For 14 point defects in crystals that contain oxygen, the substitution energy and maximum atomic spin moment were calculated with PBEsol using SIESTA. The results are given in the table below.

| crystal | crystal structure | defect | substitution energy (eV) | max. spin moment of an atom (μB) |
|---|---|---|---|---|
| Na3SbO3 | I-43m | N-doped, cell of 28 atoms | 4.6 | 0.5 |
| CdAs2O6 | P-31m | Mo-doped, cell of 27 atoms | −2.5 | 0.6 |
| TaNbO5 | P2/m | N-doped, cell of 28 atoms | 4.6 | 0.6 |
| Mg2SiO4 | P-3m1 | N-doped, cell of 42 atoms | 5.2 | 0.8 |
| SnO2 | – | In-doped, sheet, cell of 36 atoms | 2.1 | 0.1 |
| MnSnO3 | R3c | Ga-doped, cell of 40 atoms | −0.9 | 4.4 |
| GeSnO4 | Cmmm | N-doped, cell of 24 atoms | 3.9 | 0.8 |
| SiO2 | C2 | As-doped, cell of 24 atoms | 5.7 | 0.7 |
| ScGa2InO6 | P-3m1 | Zn-doped, cell of 30 atoms | 2.5 | 0.2 |
| Ba3Ti2TaO9 | Cmmm | Fe-doped, cell of 30 atoms | 4.5 | 3.7 |
| ZrHf3O8 | Pmm2 | In-doped, cell of 24 atoms | 8.3 | 0.1 |
| Al2O3 | R3m | N-doped, cell of 35 atoms | 5.4 | 0.7 |
| Si3GeO8 | C2 | Al-doped, cell of 24 atoms | 2.5 | 0.2 |
| Au2O3 | Fdd2 | N-doped, cell of 30 atoms | 2.6 | 0.8 |

Among these crystals, the substitution energy reached its maximum of 8.3 eV for In-doped ZrHf3O8 and its minimum of −2.5 eV for Mo-doped CdAs2O6. The maximum atomic spin moment and the substitution energy did not show any consistent trend with respect to each other in this set. Defect energies were calculated for neutral defects, with atoms exchanged with the pure elements.